# The formation energy and band gap of crystals that contain chlorine

The following table gives calculated values for 14 crystals that contain chlorine: the formation energy and band gap, obtained with PBE in GPAW. The mean atomic mass is simply worked out from the formula, not obtained from the calculations.

```
crystal           structure  formation energy (eV/atom)  band gap (eV)  mean atomic mass (u)
Cu3AuCl4             I4/mmm                     -0.1270          0.000                 66.18
Ag6TeSCl2                C2                     -0.2056          0.492                 87.78
YW6P4Cl4                P-1                     -0.3224          0.000                 97.18
CuCl            zinc blende                     -0.4166          0.508                 49.50
CaCdPCl                Pmm2                     -1.0016          0.000                 54.73
Rb2HCl               P4/mbm                     -1.0019          3.306                 51.85
Mg2CdSbCl3           P4/mmm                     -1.0323          0.000                 55.59
Sr2Pb2Bi2AsCl3           Cm                     -1.0822          0.227                118.89
K2WBrCl5               I4mm                     -1.3141          0.000                 57.69
Ba2NCl                 R-3m                     -1.3186          1.113                 81.03
CsInCl2                Cmcm                     -1.3919          1.958                 79.66
Na3LiBrCl3             Imm2                     -1.7491          4.437                 32.77
Rb5ICl4              P4/mmm                     -1.7920          3.889                 69.60
CsLiCl2              P4/nmm                     -1.9422          5.068                 52.69
```

The formation energy ranges from -1.9422 eV/atom for CsLiCl2 to -0.1270 eV/atom for Cu3AuCl4. There is a general trend in the table. When the formation energy is higher, the band gap is in most cases smaller.

An exception can be seen in CuCl and K2WBrCl5. With a formation energy of -0.4166 eV/atom against -1.3141 eV/atom, CuCl has the higher formation energy, and still its band gap is larger: 0.508 eV against 0.000 eV for K2WBrCl5. CaCdPCl and Rb2HCl almost share a formation energy (-1.0016 eV/atom, -1.0019 eV/atom), while their band gap values, 0.000 eV and 3.306 eV, lie clearly apart.